## Calculated density and volume per atom for crystals of three elements

This report covers 14 crystals of three elements. Their density and volume per atom were obtained from PBE calculations carried out with VASP 6.6.1. We list the mean atomic mass as well, but it is fixed by the formula and not computed in these runs.

| crystal | density (g/cm³) | volume per atom (Å³) | mean atomic mass (u) |
|---|---|---|---|
| Mg2CdS3 (Cmc2_1) | 3.0 | 24.1 | 43 |
| Ta2NbO2 (I4/mmm) | 10.7 | 15.2 | 97 |
| WSbSe3 (cubic perovskite) | 7.4 | 24.3 | 109 |
| Rb3RhW (Pm-3m) | 3.5 | 51.9 | 109 |
| Li3HS (Pm-3m) | 1.6 | 10.9 | 11 |
| Zn3CdSe4 (P-43m) | 5.2 | 25.1 | 78 |
| Al3Si2F (I4/mmm) | 2.2 | 19.6 | 26 |
| CaHfAs2 (P-3m1) | 6.5 | 23.6 | 92 |
| ZrWS4 (P4/mmm) | 5.9 | 18.9 | 67 |
| Al3B2As (C2) | 3.6 | 13.7 | 30 |
| Mg2Zn3Te5 (R3m) | 4.7 | 31.4 | 88 |
| BaLaS (P4/mmm) | 3.0 | 56.3 | 103 |
| RuSiGe3 (P-6m2) | 5.4 | 21.3 | 69 |
| Al4Ni3Pd (P4/mmm) | 6.4 | 12.8 | 49 |

The volume per atom spans the range from 10.9 Å³ for Li3HS to 56.3 Å³ for BaLaS. Most crystals with a larger volume per atom also show a higher mean atomic mass, but this holds as a tendency rather than a rule.

The tendency does not hold for Mg2CdS3 and Ta2NbO2. The volume per atom of Mg2CdS3 is larger, 24.1 Å³ compared with 15.2 Å³, but its mean atomic mass, 43 u, is lower than that of Ta2NbO2, 97 u. The mean volume per atom is 15.4 Å³ among the 3 crystals that contain aluminium and 27.5 Å³ among the rest. A similar volume per atom does not mean a similar mean atomic mass. Mg2CdS3 and WSbSe3 have 24.1 Å³ and 24.3 Å³ for the volume per atom, but 43 u and 109 u for the mean atomic mass.